We calculated the distance to the site's neighbours and change in volume per atom of 10 zinc-doped crystals with PBEsol in VASP, and the table summarizes the results.

| crystal | crystal structure | defect | mean distance to neighbours (Å) | change in volume (%) |
|---|---|---|---|---|
| GaB5As6 | Pmm2 | Zn-doped, cell of 24 atoms | 2.3448 | 3.8 |
| CoSi2 | I4/mmm | Zn-doped, +1% biaxial strain in the (001) plane, cell of 24 atoms | 2.3808 | 0.6 |
| Fe9Co7 | Pm-3m | Zn-doped, cell of 32 atoms | 2.4701 | 0.5 |
| AlFe3 | Fm-3m | Zn-doped, cell of 32 atoms | 2.4446 | 0.1 |
| TaAlOs2 | Heusler | Zn-doped, cell of 32 atoms | 2.6927 | 0.0 |
| Al3Pt5 | Pbam | Zn-doped, cell of 32 atoms | 2.7319 | −0.2 |
| Sc2Al | P6_3/mmc | Zn-doped, cell of 36 atoms | 3.0506 | −0.3 |
| AlInSbAs | R3m | Zn-doped, cell of 28 atoms | 2.5610 | −0.5 |
| Hf2InC | P6_3/mmc | Zn-doped, cell of 32 atoms | 3.1722 | −0.7 |
| InSb | zinc blende | Zn-doped, cell of 32 atoms | 2.6390 | −1.7 |

Crystals with a larger distance to the site's neighbours mostly have a smaller change in volume per atom, though this is a tendency and not a strict rule. The trend does not hold for Zn-doped Sc2Al and Zn-doped InSb. The distance to the site's neighbours is 3.0506 Å for Zn-doped Sc2Al and 2.6390 Å for Zn-doped InSb, while the change in volume per atom is −0.3 % and −1.7 % respectively, so the change in volume per atom of Zn-doped Sc2Al is larger.